Calculated minimum direct gaps for crystals that contain oxygen

The table below lists the minimum direct gaps of 16 crystals that contain oxygen, which I calculated with r2SCAN in GPAW. I did not relax the structures with the method used for these numbers. They were relaxed with PBEsol first. I did not calculate the mean atomic mass. It is fixed by the formula of each crystal.

| crystal | structure | mean atomic mass (u) | minimum direct gap (eV) |
|---|---|---|---|
| Si2CO6 | C222 | 18.24 | 6.8 |
| MgHf2ZnO6 | R3 | 54.27 | 5.3 |
| SrHfO3 | cubic perovskite | 62.82 | 4.7 |
| Ca2HfSnO6 | Amm2 | 47.34 | 4.0 |
| TiSiO4 | P2/c | 23.32 | 3.2 |
| Lu2Hf2O7 | Fd-3m | 74.45 | 3.1 |
| SnPbO3 | P4mm | 74.78 | 3.0 |
| LiO | P6_3/mmc | 11.47 | 2.9 |
| BaCaTi2O6 | P4mm | 36.91 | 2.8 |
| SiO2 | fluorite | 20.03 | 2.6 |
| LiTa2AgO6 | R3 | 57.27 | 2.6 |
| AgBiO2 | P6_3/mmc | 87.21 | 1.9 |
| BaTiSO2 | Pmm2 | 49.85 | 1.8 |
| TaSbO5 | Pmc2_1 | 54.67 | 1.5 |
| RbNaO | P4/nmm | 41.49 | 1.4 |
| VInO4 | P-42_1m | 38.29 | 1.4 |

MgHf2ZnO6 and TaSbO5 have nearly the same mean atomic mass (54.27 u and 54.67 u) but clearly different minimum direct gaps: 5.3 eV and 1.5 eV. Set side by side, the mean atomic masses and minimum direct gaps of these crystals show no clear pattern. The 4 crystals that contain hafnium have a mean minimum direct gap of 4.3 eV, the others one of 2.7 eV.